The Young's modulus, elastic constant C33 and bulk modulus in this table were calculated for 9 crystals of three elements with SevenNet-0. The calculations were run in SevenNet. The mean atomic mass is taken from the formula of each crystal, not from the calculations.

```
crystal	Young's modulus (GPa)	mean atomic mass (u)	C33 (GPa)	bulk modulus (GPa)
ZrAl8Co4 (I4/mmm)	127	41.75	186.6	131.6
Co3Ni3Pd (R3m)	169	65.61	342.9	216.0
Hf2PC (R3m)	65	99.99	239.9	122.9
ZrHfN2 (P4/nmm)	249	74.43	386.3	269.2
Al6AsP5 (R3)	89	32.64	146.0	85.7
CdSnO3 (R3c)	165	55.82	172.7	148.1
Y3AlN4 (R-3m)	195	43.72	298.6	172.7
MgTiO3 (R3c)	169	24.03	234.8	151.3
Nb3MoN4 (P-6m2)	186	53.84	387.2	277.8
```

Nb3MoN4 shows the highest elastic constant C33 in the table (387.2 GPa), while the lowest belongs to Al6AsP5 (146.0 GPa). In general, the bulk modulus tends to be higher where the elastic constant C33 is higher, though not in every case. Hf2PC goes against this trend. Its elastic constant C33 is higher than that of CdSnO3, 239.9 GPa against 172.7 GPa. Yet its bulk modulus is lower, 122.9 GPa against 148.1 GPa. For the 3 crystals in the table that contain nitrogen, the mean elastic constant C33 comes to 357.4 GPa. The remaining crystals have a mean of 220.5 GPa.